**A table of sheets that contain selenium with their band gap and electron affinity**

For 8 sheets that contain selenium, the band gap and electron affinity given below were calculated with PBE0@PBE using GPAW. Before these calculations, the crystal structures had been relaxed with PBE+D3(BJ).

```
crystal,form,band gap (eV),electron affinity (eV)
MoSe2,3 layers,2.044,3.45
Zr2Se3S,2 layers,1.855,4.59
Zr2HfSe6,single layer,1.906,4.37
PtSnSe2S2,2 layers,2.194,4.29
ZrHf2Se6,2 layers,1.814,4.40
Ga3TeSe2,2 layers,2.537,3.36
ZrHfSe2S2,2 layers,1.991,4.61
HfSe2,5 layers,1.773,4.47
```

Comparing any two crystals, the one with the larger electron affinity usually has the smaller band gap. ZrHfSe2S2 and ZrHf2Se6 go against this tendency: ZrHfSe2S2 has the larger electron affinity (4.61 eV against 4.40 eV), yet its band gap, 1.991 eV, is larger than that of ZrHf2Se6, 1.814 eV.